## Table of surface energy, density of states near the Fermi level and work function for films with (001) faces

For 6 films with (001) faces the calculated surface energy, density of states near the Fermi level and work function are given below. The calculations used PBEsol and were run in Quantum ESPRESSO.

```json
[
  {"crystal": "Au8Pt(001)", "crystal structure": "I4/mmm", "film": "8.1 Å", "surface energy (J/m²)": 1.33, "DOS within 0.2 eV of the Fermi level (states/eV per atom)": 0.300, "work function (eV)": 5.25},
  {"crystal": "MoSi2(001)", "crystal structure": "I4/mmm", "film": "15.6 Å", "surface energy (J/m²)": 2.63, "DOS within 0.2 eV of the Fermi level (states/eV per atom)": 0.256, "work function (eV)": 4.49},
  {"crystal": "Ga(001)", "crystal structure": "Cmce", "film": "9.0 Å", "surface energy (J/m²)": 0.73, "DOS within 0.2 eV of the Fermi level (states/eV per atom)": 0.285, "work function (eV)": 4.19},
  {"crystal": "Ta(001)", "crystal structure": "bcc", "film": "19.7 Å", "surface energy (J/m²)": 2.76, "DOS within 0.2 eV of the Fermi level (states/eV per atom)": 1.023, "work function (eV)": 3.90},
  {"crystal": "ScSi(001)", "crystal structure": "Cmcm", "film": "12.7 Å", "surface energy (J/m²)": 1.62, "DOS within 0.2 eV of the Fermi level (states/eV per atom)": 0.655, "work function (eV)": 3.74},
  {"crystal": "LaSi(001)", "crystal structure": "Pnma", "film": "6.0 Å", "surface energy (J/m²)": 1.11, "DOS within 0.2 eV of the Fermi level (states/eV per atom)": 0.840, "work function (eV)": 2.97}
]
```

The highest density of states near the Fermi level in the table belongs to Ta(001) (1.023 states/eV per atom), the lowest to MoSi2(001) (0.256 states/eV per atom). There is a tendency for the work function to go down as the density of states near the Fermi level goes up, with some exceptions. For Au8Pt(001) and MoSi2(001) the order is different: Au8Pt(001) has the higher density of states near the Fermi level (0.300 states/eV per atom versus 0.256 states/eV per atom), while its work function (5.25 eV) is larger than that of MoSi2(001) (4.49 eV).